### Elastic constant C12 and Debye temperature: values for crystals that contain zirconium

The following entries cover 12 crystals that contain zirconium. Their elastic constant C12 and Debye temperature are calculated values, obtained with MACE-MPA-0 in MACE 0.3.16. Unlike the other columns, the mean atomic mass comes from the formula rather than from the calculations.

```
crystal	structure	C12 (GPa)	elastic Debye temperature (K)	mean atomic mass (u)
ZrTaC2	P4/mmm	219.6	665.52	74
ZrHfSiB	P4/mmm	170.0	403.04	77
ZrRh	CsCl type	144.8	239.34	97
ZrGaCo2	Heusler	144.8	417.01	70
ZrCoAs	half-Heusler	135.7	442.57	75
ZrNi3	Cu3Au type	126.8	456.40	67
La4Zr2SiO12	R-3	124.0	457.03	50
Zr3C	R-3c	92.1	326.91	71
ZrZn2Ga	P4/mmm	90.7	409.11	73
Ba2Zr3PbO9	P4/mmm	90.3	466.74	60
BaSrZr2O6	Fm-3m	79.8	529.97	50
ZrSiSe	P4/nmm	71.3	457.73	66
```

At one end of the range stands ZrTaC2, with an elastic constant C12 of 219.6 GPa. At the other stands ZrSiSe, with 71.3 GPa. There is a general tendency for the mean atomic mass to be higher in crystals with a higher elastic constant C12.

One exception is ZrNi3: its elastic constant C12 of 126.8 GPa is higher than the 90.7 GPa of ZrZn2Ga, but its mean atomic mass, 67 u, is lower than that of ZrZn2Ga, 73 u. ZrTaC2 and ZrRh also depart from the tendency: ZrTaC2 has the higher elastic constant C12 (219.6 GPa against 144.8 GPa), yet its mean atomic mass of 74 u is lower than the 97 u of ZrRh.